Table of volume per atom and density of states near the Fermi level for crystals of two elements

This table collects calculated volume per atom and density of states near the Fermi level for 16 crystals of two elements, obtained with optB88-vdW in SIESTA.

```
crystal             volume per atom (Å³)  DOS within 0.2 eV of the Fermi level (states/eV per atom)
VN (wurtzite)                     10.814                                                      0.511
NbN (NiAs type)                   10.867                                                      0.212
CuO (P4_2/mmc)                    11.177                                                      0.548
FeNi (P4/mmm)                     11.178                                                      0.633
LiZn (Fd-3m)                      14.206                                                      0.309
NiW3 (Cu3Au type)                 14.829                                                      0.788
HfIr3 (Cu3Au type)                15.638                                                      0.742
TiPt (CsCl type)                  16.044                                                      1.486
Nb2Mo3 (R-3m)                     16.681                                                      0.600
ZrAl3 (Cu3Au type)                17.660                                                      0.468
MoGe (P6/mmm)                     18.591                                                      0.628
ZrAg (P4/nmm)                     20.174                                                      0.572
TiCl3 (R-3)                       22.593                                                      0.713
In2O (Pn-3m)                      23.870                                                      0.642
YSe (rock salt)                   24.123                                                      0.514
MgPb3 (P-6m2)                     30.212                                                      0.482
```

The largest volume per atom in the table belongs to MgPb3 (30.212 Å³), the smallest to VN (10.814 Å³). In this table, volume per atom and density of states near the Fermi level show no clear relation.